# Overview of mean nearest-neighbour distance and density in crystals of space group Pmm2 that contain tin

Each row below is one of 8 crystals of space group Pmm2 that contain tin, with its mean nearest-neighbour distance and density as calculated by the unnamed code using PBEsol.

| crystal | mean nearest-neighbour distance (Å) | density (g/cm³) |
|---|---|---|
| Ni3Cu3Sn2 | 2.5617 | 9.64 |
| Ni3Au3Sn2 | 2.6575 | 13.35 |
| Ni3Ag3Sn2 | 2.6608 | 10.02 |
| SiGe2Sn | 2.4879 | 4.88 |
| Cu6GeSn | 2.5759 | 9.11 |
| AlCu6Sn | 2.5569 | 8.48 |
| La2Al3Sn | 2.8180 | 5.24 |
| Li3Ag3Sn2 | 2.8407 | 6.95 |

The mean nearest-neighbour distance does not follow the density in any obvious pattern within this set. Take Ni3Cu3Sn2 2.5617 Å, Ni3Ag3Sn2 2.6608 Å, Ni3Au3Sn2 2.6575 Å: a single element moves down its group, and the mean nearest-neighbour distance does not follow a steady trend along the way. The largest mean nearest-neighbour distance in this set belongs to Li3Ag3Sn2 (2.8407 Å). The smallest belongs to SiGe2Sn (2.4879 Å).